r2SCAN calculations in VASP gave the band gaps listed here for 8 crystals that contain zinc. Relaxation of the structures was done earlier with LDA, not with the method used here. Unlike the other columns, the mean atomic mass is taken from the formula.

\begin{tabular}{lrrr}
\hline
crystal & structure & mean atomic mass (u) & band gap (eV) \\
\hline
Zn2SiGeN4 & P2\_1 & 36 & 3.310 \\
SrZn2Ag2 & I4/mmm & 87 & 0.000 \\
Mg3ZnCd4S8 & Pm & 53 & 2.471 \\
ZnHgSe2 & P-4m2 & 106 & 0.475 \\
HfZn6W & P4/mmm & 94 & 0.000 \\
ZnS & P6\_3mc & 49 & 2.985 \\
Mg3Zn4CdS8 & Pm & 44 & 2.823 \\
Mn4Zn3Pd & Im-3m & 65 & 0.000 \\
\hline
\end{tabular}

On the whole, the mean atomic mass is lower where the band gap is larger. One exception is ZnHgSe2 compared with SrZn2Ag2: a larger band gap (0.475 eV against 0.000 eV), but a higher mean atomic mass (106 u against 87 u). Crystals that contain sulfur (3 in the table) average 2.760 eV in band gap, the rest 0.757 eV.